Listed here are 11 point defects in crystals that contain hafnium together with their change in volume per atom, maximum gap near the Fermi level and distance to the site's neighbours, which were obtained from PBEsol calculations in VASP.

| crystal | crystal structure | defect | change in volume (%) | max. gap near the Fermi level (eV) | mean distance to neighbours (Å) |
|---|---|---|---|---|---|
| Hf4CoIr3Sb4 | P-43m | Sn-doped, cell of 24 atoms | 0.24 | 1.13 | 2.94 |
| Sr2HfTiO6 | I4/m | Ta-doped, cell of 40 atoms | -0.34 | 2.73 | 1.99 |
| Ba2HfTiO6 | P4mm | As-doped, cell of 30 atoms | 7.79 | 1.22 | 2.56 |
| Hf2NiPtGe2 | R3m | Ga-doped, cell of 24 atoms | 0.16 | 0.67 | 2.59 |
| BaSrZrHfO6 | P4/mmm | Sb-doped, cell of 40 atoms | 0.37 | 2.39 | 2.10 |
| HfPtSi | half-Heusler | 25% Co | -3.60 | 1.07 | 2.49 |
| HfSnO4 | Pmn2_1 | La-doped, cell of 24 atoms | 5.48 | 2.17 | 2.33 |
| HfTi3O8 | P2/m | V-doped, cell of 24 atoms | -0.42 | 1.21 | 1.94 |
| Ba2SrHf3O9 | Cmmm | 5.56% F | 0.31 | 3.65 | 2.15 |
| Hf3Si3N8 | R3 | S-doped, cell of 28 atoms | 6.96 | 2.28 | 2.25 |
| Zr2HfTiO8 | P2 | 12.5% As | 7.29 | 1.03 | 2.57 |

- With 3.65 eV, Ba2SrHf3O9 with 5.56% F shows the largest maximum gap near the Fermi level in the table, while the smallest maximum gap near the Fermi level, 0.67 eV, belongs to Ga-doped Hf2NiPtGe2.
- There is a general tendency for the distance to the site's neighbours to be smaller where the maximum gap near the Fermi level is larger.
- Compared with V-doped HfTi3O8, Ba2SrHf3O9 with 5.56% F has a larger maximum gap near the Fermi level (3.65 eV vs. 1.21 eV) and still a larger distance to the site's neighbours (2.15 Å vs. 1.94 Å), contrary to the trend.
- Sn-doped Hf4CoIr3Sb4 and Zr2HfTiO8 with 12.5% As provide a further exception: with 1.13 eV, the maximum gap near the Fermi level of Sn-doped Hf4CoIr3Sb4 is larger than the 1.03 eV of Zr2HfTiO8 with 12.5% As, while the distance to the site's neighbours of Sn-doped Hf4CoIr3Sb4, at 2.94 Å, is larger than that of Zr2HfTiO8 with 12.5% As (2.57 Å).